This record gives calculated ionisation energy and in-plane Young's modulus for 6 single layers that contain nitrogen. The calculations were run in CP2K 2026.2 with PBE.

```
crystal  ionisation energy (eV)  in-plane Young's modulus (N/m)
Al3P2N                     4.71                              71
Ga3P2N                     4.88                              74
AlN                        5.30                             115
AlBN2                      5.36                             149
B3P2N                      4.51                             164
B3PN2                      4.72                             208
```

No clear relation between the in-plane Young's modulus and the ionisation energy was found in this table. A mean ionisation energy of 5.12 eV was found for the 3 crystals that contain aluminium, compared with 4.70 eV for the remainder.